Formation energy and Fermi velocity across crystals of space group P3m1

We calculate the formation energy and Fermi velocity of 13 crystals of space group P3m1 with PBE, using GPAW 26.7.0, and collect the results in the table below.

| crystal | formation energy (eV/atom) | mean Fermi velocity (×10⁵ m/s) |
|---|---|---|
| NbCdSb2 | 0.303 | 2.4 |
| CuAgPtIr | 0.154 | 3.1 |
| TaRuW | 0.150 | 4.4 |
| GeSn2Pb | 0.150 | 4.0 |
| TiVSnC | 0.102 | 1.9 |
| CoRh | 0.068 | 2.8 |
| AlInSbN | 0.032 | 4.6 |
| CuPd2Sn | 0.017 | 5.5 |
| TiAlMo | −0.006 | 3.1 |
| CoRhBiAs | −0.072 | 4.4 |
| CuAuSnSb | −0.086 | 7.8 |
| TaWC | −0.375 | 6.6 |
| ZrHfCN | −1.211 | 5.1 |

With 7.8 ×10⁵ m/s, CuAuSnSb tops the table in Fermi velocity, and TiVSnC comes last with 1.9 ×10⁵ m/s. The data show a broad trend in which the Fermi velocity is lower where the formation energy is higher. The tendency does not hold for CuAgPtIr and TiVSnC. With a formation energy of 0.154 eV/atom, CuAgPtIr exceeds TiVSnC (0.102 eV/atom) in this respect, but its Fermi velocity of 3.1 ×10⁵ m/s is higher than that of TiVSnC, which is 1.9 ×10⁵ m/s. Another exception involves TaRuW and TiAlMo. The formation energy of TaRuW is higher, at 0.150 eV/atom compared with −0.006 eV/atom, but its Fermi velocity of 4.4 ×10⁵ m/s is higher than the 3.1 ×10⁵ m/s of TiAlMo.